# Lattice parameter b, band gap and volume per atom across crystals of space group Pm that contain tellurium

Calculated lattice parameter b, band gap and volume per atom for 14 crystals of space group Pm that contain tellurium. Method: rev-vdW-DF2. Code: Quantum ESPRESSO.

| crystal | b (Å) | band gap (eV) | volume per atom (Å³) |
|---|---|---|---|
| NbFeTe4 | 3.66 | 0.00 | 24.8 |
| Re3WTe7S | 3.40 | 0.00 | 24.7 |
| Mo4Te3Se3S2 | 3.34 | 0.00 | 22.0 |
| Re2W2Te7Se | 3.45 | 0.00 | 25.4 |
| Pt2Te2SeS | 3.90 | 0.00 | 21.9 |
| Ga3SbTe4Se2 | 4.04 | 0.31 | 28.2 |
| Pb8Te2Se3S3 | 4.37 | 0.35 | 30.0 |
| Ge3SnTeSeS2 | 3.96 | 0.36 | 24.6 |
| Ge2Sn2TeS3 | 3.95 | 0.39 | 25.1 |
| Ge7SnTe3Se5 | 4.06 | 0.40 | 25.8 |
| Bi4Sb4Te5SeS6 | 4.15 | 0.46 | 28.7 |
| Ge3SnTe2S2 | 4.04 | 0.52 | 25.9 |
| Sc3SbTe4Se2 | 4.02 | 0.54 | 28.3 |
| Mo4Te7S | 3.49 | 0.55 | 24.7 |

Pb8Te2Se3S3 has the largest lattice parameter b in the table, 4.37 Å. Mo4Te3Se3S2 has the smallest, 3.34 Å. Most crystals here follow one pattern. The larger the volume per atom, the larger the lattice parameter b. A few break it. One case that does not fit: Re2W2Te7Se against Ge3SnTeSeS2. The volume per atom of Re2W2Te7Se is larger (25.4 Å³ against 24.6 Å³). Its lattice parameter b is smaller (3.45 Å against 3.96 Å). 3 crystals contain antimony. Their mean lattice parameter b is 4.07 Å. The others average 3.78 Å.